Results for films with (100) faces that contain tin: electron affinity and ionisation energy

Below are calculated values of the electron affinity and ionisation energy for 9 films with (100) faces that contain tin. The method is PBE, and the program is GPAW.

\begin{tabular}{lrrrr}
\hline
crystal & crystal structure & film & electron affinity (eV) & ionisation energy (eV) \\
\hline
TiSnAs2Te2(100) & Imm2 & 3.6 Å & 4.28 & 4.91 \\
Si3Sn(100) & Pmma & 6.0 Å, H-capped & 3.73 & 4.65 \\
GeSnO4(100) & I-4m2 & 5.9 Å & 5.27 & 6.43 \\
TiSnO4(100) & I-4m2 & 3.9 Å & 4.92 & 7.71 \\
SnPbSe2(100) & P4/nmm & 6.5 Å & 3.98 & 4.51 \\
Si2Sn(100) & C2/m & 18.5 Å, H-capped & 3.94 & 4.40 \\
Mg2SiSnN4(100) & I-4 & 4.7 Å & 3.67 & 4.39 \\
SiSn(100) & Pmma & 6.4 Å, H-capped & 4.02 & 4.07 \\
CdSnO3(100) & C2/m & 11.6 Å & 6.08 & 6.90 \\
\hline
\end{tabular}

At the top of the range in electron affinity stands CdSnO3(100), with 6.08 eV. At the bottom stands Mg2SiSnN4(100), with 3.67 eV. Most crystals with a higher ionisation energy also have a larger electron affinity. The rule is not strict. Si3Sn(100) and SiSn(100) go against this tendency. The ionisation energy of Si3Sn(100) is higher, 4.65 eV against 4.07 eV. Yet its electron affinity is smaller, 3.73 eV against 4.02 eV.